**Calculated values: maximum atomic spin moment and gap between filled and empty levels of point defects in crystals that contain titanium**

The table below lists maximum atomic spin moment and gap between filled and empty levels for 9 point defects in crystals that contain titanium, calculated with LDA in CP2K. Structures were not relaxed at this level but taken from a PBEsol relaxation.

\begin{tabular}{lrrrr}
\hline
crystal & crystal structure & defect & max. spin moment of an atom (μB) & gap between filled and empty levels (eV) \\
\hline
TiSi3C4 & P3m1 & Ti interstitial, cell of 33 atoms & 0.00 & 0.0 \\
TiO2 & P4\_2/mnm & Ti vacancy, cell of 23 atoms & 0.02 & 0.0 \\
KNaTiO3 & C2/c & K vacancy, cell of 35 atoms & 0.09 & 0.0 \\
PbTiO3 & P4mm & 25\% Bi & 0.23 & 0.2 \\
TiPN3 & Amm2 & P vacancy, cell of 29 atoms & 0.41 & 0.0 \\
TiSiO4 & P2 & Cl-doped, cell of 36 atoms & 0.47 & 0.4 \\
MgTiB2O6 & R-3 & B vacancy, cell of 39 atoms & 0.63 & 0.0 \\
La2Ti2O7 & Cmc2\_1 & 3.57\% N & 0.78 & 0.3 \\
ZrTiO4 & Cm & 25\% V & 0.98 & 0.5 \\
\hline
\end{tabular}

Of all entries, ZrTiO4 with 25% V has the largest maximum atomic spin moment, at 0.98 μB. The Ti interstitial in TiSi3C4 has the smallest, at 0.00 μB. As a rule, gap between filled and empty levels and maximum atomic spin moment go up together here: a larger gap between filled and empty levels mostly comes with a larger maximum atomic spin moment. PbTiO3 with 25% Bi goes against this: its gap between filled and empty levels is larger than that of the B vacancy in MgTiB2O6 (0.2 eV against 0.0 eV), yet its maximum atomic spin moment is smaller (0.23 μB against 0.63 μB).